### The interlayer binding energy and band gap of some sheets that contain bismuth

The table gives calculated values for 8 sheets that contain bismuth. It shows the interlayer binding energy and band gap. We used rev-vdW-DF2 in VASP for all of them.

| crystal | form | binding energy of the two layers (J/m²) | band gap (eV) |
|---|---|---|---|
| GeBi2Te3Se | turned 180°, Te over Bi | 0.33 | 0.00 |
| SnBiSbTe4 | turned 180°, Te over Sb | 0.33 | 0.48 |
| GeBiSbSe4 | turned 180°, Se over Bi | 0.33 | 0.00 |
| Bi2S3 | parallel, S over Bi | 0.26 | 0.85 |
| SnBiSbS4 | turned 180°, S over S | 0.16 | 0.63 |
| GeBiSbS4 | parallel, S over Ge | 0.29 | 0.00 |
| PbBi2Te4 | parallel, Te over Te | 0.17 | 0.86 |
| GeBi2Te4 | turned 180°, Te over a deeper Te | 0.32 | 0.70 |

- Compare Bi2S3 and PbBi2Te4. Their band gap is nearly equal, at 0.85 eV and 0.86 eV. Their interlayer binding energy differs clearly, at 0.26 J/m² and 0.17 J/m².
- In most cases, a larger band gap goes with a lower interlayer binding energy. There may be exceptions.
- SnBiSbTe4 and GeBiSbS4 go against this trend. The band gap of SnBiSbTe4 is larger (0.48 eV against 0.00 eV). But its interlayer binding energy is higher (0.33 J/m² against 0.29 J/m²).
- One more exception is Bi2S3 compared with SnBiSbS4. Its band gap is larger, 0.85 eV against 0.63 eV. Its interlayer binding energy is higher, 0.26 J/m² against 0.16 J/m².
- We split the table into two groups. The 4 crystals that contain germanium have a mean band gap of 0.17 eV. The others average 0.70 eV.